Minimum direct gap, ionisation energy and electron affinity of films with (110) faces

Listed below are the minimum direct gap, ionisation energy and electron affinity of 15 films with (110) faces. All values were obtained from calculations with HSE06@PBE in GPAW. The crystal structures had been relaxed with PBE before these calculations.

```
crystal       crystal structure             film  minimum direct gap (eV)  ionisation energy (eV)  electron affinity (eV)
GeO2(110)                rutile           12.7 Å                     2.95                     9.3                     6.4
ZnO(110)            zinc blende            6.5 Å                     2.95                     7.5                     4.6
HfSiO4(110)               F-43m           11.7 Å                     2.57                     6.8                     4.2
AlAs(110)           zinc blende           16.2 Å                     2.25                     5.7                     4.1
GaN(110)            zinc blende            9.7 Å                     2.63                     6.6                     4.0
InP(110)            zinc blende           12.6 Å                     1.60                     5.6                     4.0
GaP(110)            zinc blende            7.8 Å                     2.57                     5.8                     3.9
NbNO(110)                I4_1md            7.0 Å                     3.34                     7.1                     3.8
SiGe(110)           zinc blende  7.9 Å, H-capped                     1.87                     5.0                     3.1
ZnBeSe2(110)              I-42d            7.8 Å                     3.59                     6.5                     2.9
AlN(110)            zinc blende            7.8 Å                     3.96                     6.4                     2.9
SiC(110)            zinc blende  7.8 Å, H-capped                     3.15                     5.7                     2.7
NaCl(110)             rock salt           12.1 Å                     5.59                     7.3                     1.7
CsI(110)              CsCl type            9.9 Å                     4.15                     5.6                     1.4
YNbO4(110)                 C2/c           14.4 Å                     5.62                     6.7                     1.2
```

- The smallest minimum direct gap is obtained for InP(110), with 1.60 eV, and the largest for YNbO4(110), with 5.62 eV.
- For most entries, a larger electron affinity is accompanied by a smaller minimum direct gap.
- This does not hold for GeO2(110) and SiGe(110). The electron affinity of GeO2(110) is larger (6.4 eV against 3.1 eV), but its minimum direct gap is larger (2.95 eV against 1.87 eV).
- Similarly, the tendency is not reproduced in the comparison of ZnO(110) with InP(110). Of the two, ZnO(110) has the larger electron affinity (4.6 eV, compared with 4.0 eV for InP(110)), while its minimum direct gap (2.95 eV) is larger than that of InP(110) (1.60 eV).